# Crystals that contain silicon: Fermi velocity, volume per atom and density of states near the Fermi level

The table lists the Fermi velocity, volume per atom and density of states near the Fermi level of 11 crystals that contain silicon, calculated with r2SCAN in the unnamed code.

| crystal | mean Fermi velocity (×10⁵ m/s) | volume per atom (Å³) | DOS within 0.2 eV of the Fermi level (states/eV per atom) |
|---|---|---|---|
| PdSiGe (I-4m2) | 7.65 | 17.052 | 0.5 |
| HfWSiGe (Pmmm) | 5.67 | 16.274 | 0.5 |
| SiGe2C (Pmm2) | 9.55 | 15.915 | 0.2 |
| Ti2SiGe (Cmmm) | 3.67 | 15.201 | 0.5 |
| Mo2SiGe (Cmmm) | 5.62 | 14.849 | 0.8 |
| ZrMoSiN (R3m) | 3.15 | 14.272 | 0.7 |
| Nb2SiC (R-3m) | 4.68 | 14.204 | 0.6 |
| IrRuSiGe (P4mm) | 5.56 | 13.484 | 0.4 |
| Mo2SiC (R-3m) | 4.20 | 12.872 | 0.7 |
| NbSiC2 (R3m) | 3.43 | 12.301 | 0.4 |
| VCoSi2 (Pmmm) | 2.41 | 11.476 | 0.7 |

The volume per atom and the Fermi velocity tend to rise together: a larger volume per atom usually goes with a higher Fermi velocity. Compared with IrRuSiGe, Ti2SiGe has a larger volume per atom (15.201 Å³ against 13.484 Å³) but a lower Fermi velocity (3.67 ×10⁵ m/s against 5.56 ×10⁵ m/s), which runs against the trend.

The tendency also fails for ZrMoSiN and Mo2SiC. Although ZrMoSiN has the larger volume per atom, 14.272 Å³ against 12.872 Å³ for Mo2SiC, its Fermi velocity of 3.15 ×10⁵ m/s is lower than that of Mo2SiC, which is 4.20 ×10⁵ m/s. The 6 crystals that contain germanium have a mean volume per atom of 15.463 Å³, while the others have one of 13.025 Å³. PdSiGe has the largest volume per atom in the table, 17.052 Å³, and VCoSi2 has the smallest, 11.476 Å³.